Arsenic vacancies in crystals that contain arsenic and their calculated defect formation energy, maximum shift of a host atom and outward shift of the neighbours

We consider 6 arsenic vacancies in crystals that contain arsenic. Their defect formation energy, maximum shift of a host atom and outward shift of the neighbours were calculated at the PBEsol level with VASP 6.6.1 and are listed in the table.

| crystal | crystal structure | defect | defect formation energy (eV) | max. shift of a host atom (Å) | mean outward shift of neighbours (Å) |
|---|---|---|---|---|---|
| AlIn6As5P2 | Cm | As vacancy (site 4 of 5), cell of 27 atoms | 2.323 | 0.73 | -0.31 |
| Al5In2As7 | I-4m2 | As vacancy (site 2 of 4), cell of 27 atoms | 2.776 | 1.13 | -0.18 |
| AlBSbAs | Pmm2 | As vacancy, cell of 31 atoms | 0.635 | 2.21 | -0.58 |
| AlGaInAs3 | P3m1 | As vacancy (next to 3 Al and 1 In), cell of 23 atoms | 3.196 | 0.95 | -0.21 |
| TaAs2 | C2/m | As vacancy (5-fold site), cell of 35 atoms | 3.230 | 0.12 | 0.03 |
| GaInAsN | P3m1 | As vacancy, cell of 35 atoms | 1.791 | 0.36 | -0.15 |

Crystals with a larger outward shift of the neighbours tend to have a smaller maximum shift of a host atom, although the trend is not strict. An example that departs from the trend is the As vacancy in Al5In2As7. Its outward shift of the neighbours of -0.18 Å lies above the -0.31 Å of the As vacancy in AlIn6As5P2, yet its maximum shift of a host atom is larger: 1.13 Å against 0.73 Å. The defects are neutral, and their energies are given for atoms exchanged with the pure elements.